For 10 crystals of three elements, the density of states near the Fermi level and Fermi velocity were calculated with PBE in FLEUR. The results are given below. Geometries come from a prior relaxation with PBEsol. The mean atomic mass is not a calculated result but follows directly from the formula.

```
crystal     structure  mean atomic mass (u)  DOS within 0.2 eV of the Fermi level (states/eV per atom)  mean Fermi velocity (×10⁵ m/s)
TmInCu2       Heusler                 102.7                                                      3.345                             0.9
AlCu2Ag         F-43m                  65.5                                                      0.265                            12.4
BaSiSb2          P3m1                 102.2                                                      0.868                             3.4
CoPtSi   half-Heusler                  94.0                                                      0.484                             5.9
GaInTe2          R-3m                 109.9                                                      0.427                             9.2
ZnAlAu   half-Heusler                  96.4                                                      0.338                            12.0
Ni2SiGe          Pmm2                  54.5                                                      0.309                             5.8
AlMoN2          P-3m1                  37.7                                                      0.279                             6.5
GaCuO2            R3m                  41.3                                                      0.357                             1.8
BaTaSe2         P-6m2                 119.1                                                      0.475                             4.9
```

As a rule, the density of states near the Fermi level falls as the Fermi velocity rises, although individual crystals deviate. CoPtSi is an exception to this: its Fermi velocity is higher than that of GaCuO2 (5.9 ×10⁵ m/s against 1.8 ×10⁵ m/s), yet its density of states near the Fermi level is higher (0.484 states/eV per atom against 0.357 states/eV per atom).